The table lists distance to the site's neighbours and change in volume per atom for 8 point defects in crystals that contain carbon. I calculated every value with PBEsol, running Quantum ESPRESSO.

| crystal | crystal structure | defect | mean distance to neighbours (Å) | change in volume (%) |
|---|---|---|---|---|
| Ti3GeC2 | P6_3/mmc | Zr-doped, cell of 48 atoms | 2.252 | 1.2 |
| TaNb3C4 | C2/m | 25% H | 2.243 | -2.1 |
| TaMoCN | P-6m2 | 25% B | 2.282 | 1.2 |
| Re2C | P6_3/mmc | S-doped, cell of 24 atoms | 2.255 | 2.7 |
| In4CN3 | Pm-3m | As-doped, cell of 32 atoms | 2.554 | 4.2 |
| Si8GeC7 | Pm | 14.3% N | 1.917 | -1.2 |
| Cr4AlGaC2 | P-6m2 | Cd-doped, cell of 32 atoms | 2.776 | 1.5 |
| TiNbCN | I-4m2 | 12.5% B | 2.194 | 1.0 |

Of all the crystals here, Cd-doped Cr4AlGaC2 has the largest distance to the site's neighbours (2.776 Å) and Si8GeC7 with 14.3% N the smallest (1.917 Å). Crystals with a larger distance to the site's neighbours mostly have a larger change in volume per atom as well, though not in every case. Compare TaNb3C4 with 25% H with Si8GeC7 with 14.3% N. The distance to the site's neighbours of TaNb3C4 with 25% H is larger (2.243 Å against 1.917 Å), and still its change in volume per atom of -2.1 % is smaller than that of Si8GeC7 with 14.3% N, which is -1.2 %.